So far I have finished 11 crystals of four elements. The table shows their Young's modulus, elastic constant C33 and Debye temperature, all calculated with PET-OMat-S in UPET 0.3.1.

\begin{tabular}{lrrr}
\hline
crystal & Young's modulus (GPa) & C33 (GPa) & elastic Debye temperature (K) \\
\hline
ZrTiNbN3 (I4mm) & 291.70 & 418 & 602.76 \\
Sc2Ga2InN5 (R3m) & 210.69 & 363 & 537.54 \\
TiAl2BiO6 (R3) & 204.44 & 242 & 533.36 \\
Al4Co2CuRu (I4/mmm) & 224.71 & 208 & 526.89 \\
Hf3TiNb2N6 (P-3m1) & 332.76 & 375 & 518.74 \\
CoNi2WSi8 (P4mm) & 191.26 & 233 & 489.97 \\
TiVMnNi (P4mm) & 153.82 & 226 & 410.15 \\
HfNbSiC (R3m) & 124.68 & 243 & 312.25 \\
TiNb3Al2Cu6 (P-3m1) & 90.74 & 247 & 291.85 \\
Na2BeSnS4 (I-4) & 40.33 & 32 & 278.64 \\
Al2Ga2InSb5 (R3m) & 62.23 & 89 & 235.99 \\
\hline
\end{tabular}

I see a general tendency for a higher Debye temperature to go with a higher Young's modulus. I note an exception in Sc2Ga2InN5 compared with Hf3TiNb2N6: its Debye temperature is higher (537.54 K versus 518.74 K), while its Young's modulus is lower (210.69 GPa versus 332.76 GPa). The mean Debye temperature differs between the two groups, at 553.01 K for the 3 crystals that contain nitrogen and 384.89 K for all others.